Using CP2K with PBEsol, we obtained the density, formation energy and Fermi velocity of 7 crystals of space group I-4m2, listed in the table below.

| crystal | density (g/cm³) | formation energy (eV/atom) | mean Fermi velocity (×10⁵ m/s) |
|---|---|---|---|
| SiPb | 8.0 | 0.5228 | 12.132 |
| GaGe | 6.3 | 0.0978 | 11.344 |
| TaGe | 11.8 | 0.2948 | 5.826 |
| TlAgSe2 | 8.0 | 0.0275 | 5.579 |
| TlAgS2 | 7.2 | 0.0562 | 4.320 |
| TlAuSe2 | 9.4 | 0.0428 | 4.292 |
| TiGe | 5.9 | -0.3318 | 3.643 |

- In most pairs of crystals, the one with the higher Fermi velocity also has the higher formation energy.
- An exception appears between GaGe (Fermi velocity 11.344 ×10⁵ m/s, formation energy 0.0978 eV/atom) and TaGe (Fermi velocity 5.826 ×10⁵ m/s, formation energy 0.2948 eV/atom). The Fermi velocity is higher for GaGe, but its formation energy is lower.
- At the top of the formation energy range stands SiPb with 0.5228 eV/atom. At the bottom stands TiGe with -0.3318 eV/atom.